Crystals with the rutile structure: lattice parameter a and maximum zone-centre phonon frequency without LO shift

Calculated lattice parameter a and maximum zone-centre phonon frequency without LO shift for 14 crystals with the rutile structure are given in the table. The calculations used PET-MAD-S 1.6 as implemented in UPET 0.3.1.

```
crystal  a (Å)  max. phonon at Γ, no LO shift (cm⁻¹)
Rb2O     6.391                                 258.9
K2O      6.011                                 276.8
TiS2     5.854                                 399.7
Hg2B     5.843                                 502.5
IrSe2    5.609                                 310.0
IrS2     5.349                                 488.7
Na2O     5.183                                 360.2
PbO2     5.003                                 637.4
WO2      4.955                                 744.6
ZrO2     4.868                                 775.1
TiO2     4.598                                 783.1
IrO2     4.486                                 760.8
RuO2     4.479                                 697.9
Li2O     4.284                                 734.6
```

Of the crystals listed, Rb2O has the largest lattice parameter a, at 6.391 Å, while Li2O has the smallest, at 4.284 Å. The lattice parameter a and the maximum zone-centre phonon frequency without LO shift broadly move in opposite directions. Crystals with a larger lattice parameter a mostly have a lower maximum zone-centre phonon frequency without LO shift. One departure from the trend: Hg2B has a larger lattice parameter a than Na2O (5.843 Å versus 5.183 Å), while its maximum zone-centre phonon frequency without LO shift is higher (502.5 cm⁻¹ versus 360.2 cm⁻¹). The same departure from the tendency appears for ZrO2 and RuO2. Although ZrO2 has the larger lattice parameter a of the two (4.868 Å versus 4.479 Å), its maximum zone-centre phonon frequency without LO shift is higher: 775.1 cm⁻¹ against 697.9 cm⁻¹. For Li2O 4.284 Å, Na2O 5.183 Å, K2O 6.011 Å, Rb2O 6.391 Å, with one element exchanged down the periodic table, the lattice parameter a increases monotonically. Averaged over the 10 crystals that contain oxygen, the lattice parameter a is 5.026 Å. For the rest of the table the mean is 5.664 Å.